## Calculated minimum direct gaps for crystals that contain tin

This table collects calculated minimum direct gaps for 18 crystals that contain tin. The method throughout is r2SCAN, and the program is GPAW 26.7.0. The crystal structures were relaxed beforehand with rev-vdW-DF2, a different method from the one used for the values here. The mean atomic mass listed here follows from the formula alone and is not an output of the calculations.

```
crystal	structure	mean atomic mass (u)	minimum direct gap (eV)
BaSnF4	P4/nmm	55.34	3.931
Sn2OF2	C2/m	58.28	2.831
MgSn3O4	Amm2	55.55	2.512
GeSnO2	P4/nmm	55.83	2.263
SiSnC2	P-3m1	42.70	1.332
Sn2H2Se	C2/m	63.68	1.264
SnSe2	CdI2 type	92.22	1.178
ZnSnSeS	P-6m2	73.78	1.176
CdSn3O4	Cm	66.57	1.171
Sn2PF	Pmn2_1	71.85	1.135
MgSnSe2	P4mm	75.24	1.028
Sn4Se5S3	Cm	80.49	1.016
Sn4Se3S	Pm	92.98	1.013
CdGeSn2O4	Cm	60.81	0.788
Sn8Te2Se3S3	Pm	96.12	0.700
BaSnCO	P3m1	71.01	0.664
CuSn2SbBr8	P4mm	88.50	0.561
SnTe	P6_3/mmc	123.16	0.500
```

- The minimum direct gap ranges from 0.500 eV for SnTe to 3.931 eV for BaSnF4.
- As a rule, crystals with a larger minimum direct gap have a lower mean atomic mass, though the tendency is not strict.
- One exception is SnSe2. Its minimum direct gap is larger than that of CdGeSn2O4 (1.178 eV against 0.788 eV), yet its mean atomic mass is higher (92.22 u against 60.81 u).
- Another case that does not follow the tendency involves Sn4Se5S3 and BaSnCO. With 1.016 eV, the minimum direct gap of Sn4Se5S3 is larger than the 0.664 eV of BaSnCO, while the mean atomic mass of Sn4Se5S3 is higher, 80.49 u against 71.01 u.
- Averaged over the 3 crystals that contain fluorine, the minimum direct gap is 2.632 eV, compared with 1.144 eV for the rest.

Whether all of these crystals can be prepared is not something these calculations can answer. Some are known only from calculations.